A look at elastic constant C44 and Debye temperature in crystals that contain oxygen

Calculations with MACE-MPA-0 in MACE 0.3.16 give the elastic constant C44 and Debye temperature of 14 crystals that contain oxygen, collected in the table below.

| crystal | structure | C44 (GPa) | elastic Debye temperature (K) |
|---|---|---|---|
| BaGe2PbO6 | P4/mmm | 131.18 | 479.4 |
| AlGaIn2O6 | P-6m2 | 99.54 | 525.8 |
| KSrTaNbO6 | F-43m | 70.27 | 532.8 |
| MnSnO3 | R3c | 66.56 | 483.6 |
| Ba3Ru2SnO9 | P-3m1 | 59.02 | 419.7 |
| ZrSnO3 | cubic perovskite | 41.37 | 430.5 |
| Mg2Zn2CdO5 | R3m | 29.75 | 397.4 |
| Ca3CO | Pm-3m | 29.22 | 447.8 |
| MnSbO3 | R3m | 27.74 | 342.8 |
| CaRu2O6 | P-31m | 23.11 | 354.4 |
| Mg2Cu3O5 | R3m | 14.61 | 329.8 |
| BaY2FeO6 | R-3 | 12.26 | 298.3 |
| BaSnTeO2 | P4/mmm | 6.46 | 230.0 |
| LiAg7O4 | R-3m | 5.13 | 110.8 |

Looking at elastic constant C44 alone, BaGe2PbO6 leads with 131.18 GPa, and LiAg7O4 trails with 5.13 GPa. By and large, the higher the Debye temperature, the higher the elastic constant C44. KSrTaNbO6 and BaGe2PbO6 go against this tendency. KSrTaNbO6 has the higher Debye temperature (532.8 K against 479.4 K), yet its elastic constant C44 is lower than that of BaGe2PbO6: 70.27 GPa compared with 131.18 GPa. Likewise, the Debye temperature of Ca3CO is higher than that of Ba3Ru2SnO9, 447.8 K compared with 419.7 K, and still its elastic constant C44 is lower: 29.22 GPa for Ca3CO, 59.02 GPa for Ba3Ru2SnO9. Although BaGe2PbO6 and MnSnO3 share nearly the same Debye temperature (479.4 K and 483.6 K), they differ clearly in elastic constant C44, with 131.18 GPa and 66.56 GPa.